### Niobium-doped crystals: calculated substitution energy and change in volume per atom

The table below lists the substitution energy and change in volume per atom of 8 niobium-doped crystals, all calculated with MACE-MPA-0 in MACE 0.3.16.

```
crystal   crystal structure                      defect  substitution energy (eV)  change in volume (%)
Hf2S               P6_3/mmc  Nb-doped, cell of 24 atoms                     0.797                -0.901
TaVC2                  R-3m  Nb-doped, cell of 28 atoms                     0.288                 0.194
Ir3RuO8                Cmmm  Nb-doped, cell of 24 atoms                    -4.892                 1.439
OsSb2                  Pnnm  Nb-doped, cell of 24 atoms                    -0.233                 1.605
Ti7TaSi8               Pmmm  Nb-doped, cell of 32 atoms                     0.387                 0.920
Hf3C2N               I4/mmm  Nb-doped, cell of 30 atoms                     1.638                -0.318
Hf2TiCN2              P-3m1  Nb-doped, cell of 24 atoms                     1.351                -0.799
TaAgS3                 Cmcm  Nb-doped, cell of 30 atoms                     0.121                 0.054
```

If we compare the change in volume per atom with the substitution energy, the one generally rises as the other falls, though not in every case. One exception is Nb-doped Ti7TaSi8 compared with Nb-doped TaAgS3. Although the change in volume per atom of Nb-doped Ti7TaSi8 is larger, at 0.920 % against 0.054 %, its substitution energy of 0.387 eV is higher than the 0.121 eV of Nb-doped TaAgS3. Among the crystals, 3 contain hafnium. Their mean change in volume per atom is -0.673 %, whereas that of the others is 0.842 %. No crystal in the table exceeds Nb-doped OsSb2 in change in volume per atom, which reaches 1.605 % there, and none falls below Nb-doped Hf2S, at -0.901 %.

The defects are neutral, and their energies refer to atoms exchanged with the pure elements.